# Computed mean nearest-neighbour distance, density and formation energy across a set of crystals of space group P-6m2

This table reports the mean nearest-neighbour distance, density and formation energy of 18 crystals of space group P-6m2, calculated with r2SCAN using VASP. The column of mean atomic masses is derived from the formulas rather than computed. Some of these crystals exist only on paper, and calculations of this kind cannot show whether all of them can be made.

```
crystal    mean nearest-neighbour distance (Å)  density (g/cm³)  mean atomic mass (u)  formation energy (eV/atom)
Al2CdSnO6                               1.9902              5.1                  38.1                     −1.7819
GaInN2                                  2.0621              6.7                  53.1                     −0.0744
Cr5W2N7                                 2.0637              9.8                  51.8                     −0.3686
ZnMoN2                                  2.0996              7.8                  47.3                     −0.1067
W5Mo2N7                                 2.1714             14.0                  86.4                     −0.2568
SrPt2PbO6                               2.1718              9.1                  78.1                     −1.1983
NbMo2N3                                 2.1901              8.8                  54.5                     −0.7337
SrHf2PbO6                               2.2274              8.1                  74.8                     −2.8195
ZrTiInC                                 2.4253              6.6                  66.5                     −0.8117
Cu7Au                                   2.5518             10.8                  80.2                      0.0083
Cu3Mo                                   2.5612              9.3                  71.6                      0.2318
Mg4As2Te                                2.5775              3.0                  53.5                     −0.6055
Ca2Cu2AsP                               2.5960              4.5                  52.2                     −0.9630
Lu4AsPSe3                               2.7643              7.4                 115.9                     −1.5244
Cu3Ag3Sn2                               2.7910              9.4                  94.0                      0.1076
Zr2Ti3Nb                                2.8062              6.1                  69.8                      0.1130
Ag2AuBi                                 2.9033             12.1                 155.4                      0.1680
Sr3Te2Se                                3.2760              4.6                  99.5                     −2.0607
```

Crystals with a higher mean atomic mass tend to have a larger mean nearest-neighbour distance as well. One deviation concerns W5Mo2N7 and Ca2Cu2AsP, where the mean atomic mass is higher for W5Mo2N7 (86.4 u, compared with 52.2 u for Ca2Cu2AsP) but the mean nearest-neighbour distance of W5Mo2N7 (2.1714 Å) is smaller than that of Ca2Cu2AsP (2.5960 Å). With 3.2760 Å, Sr3Te2Se shows the largest mean nearest-neighbour distance in the table, while the smallest mean nearest-neighbour distance, 1.9902 Å, belongs to Al2CdSnO6.